Calculated mean nearest-neighbour distance, density and band gap for a set of crystals of space group Fm-3m that contain oxygen

The table below lists the mean nearest-neighbour distance, density and band gap of 6 crystals of space group Fm-3m that contain oxygen, calculated with HSE06 in VASP. The mean atomic mass is not a calculated result. It follows directly from the chemical formula.

\begin{tabular}{lrrrr}
\hline
crystal & mean nearest-neighbour distance (Å) & mean atomic mass (u) & density (g/cm³) & band gap (eV) \\
\hline
Ba2ZrHfO6 & 2.25 & 64.0 & 7.3 & 4.917 \\
Ba2TiNbO6 & 2.18 & 51.1 & 6.5 & 0.000 \\
Ba2LuRuO6 & 2.17 & 64.7 & 7.6 & 2.067 \\
Sr2NbAlO6 & 2.09 & 39.1 & 5.5 & 4.612 \\
Sr2YFeO6 & 2.08 & 41.6 & 5.3 & 2.041 \\
Mg2NbAlO6 & 2.01 & 26.4 & 4.1 & 3.157 \\
\hline
\end{tabular}

- On the whole, the larger the mean nearest-neighbour distance, the higher the density.
- The rule does not hold for every pair. Although Ba2ZrHfO6 has the larger mean nearest-neighbour distance (2.25 Å, compared with 2.17 Å for Ba2LuRuO6), its density of 7.3 g/cm³ is lower than the 7.6 g/cm³ of Ba2LuRuO6.
- The largest mean nearest-neighbour distance in the table, 2.25 Å, is found for Ba2ZrHfO6. At the other end, Mg2NbAlO6 has the smallest mean nearest-neighbour distance, 2.01 Å.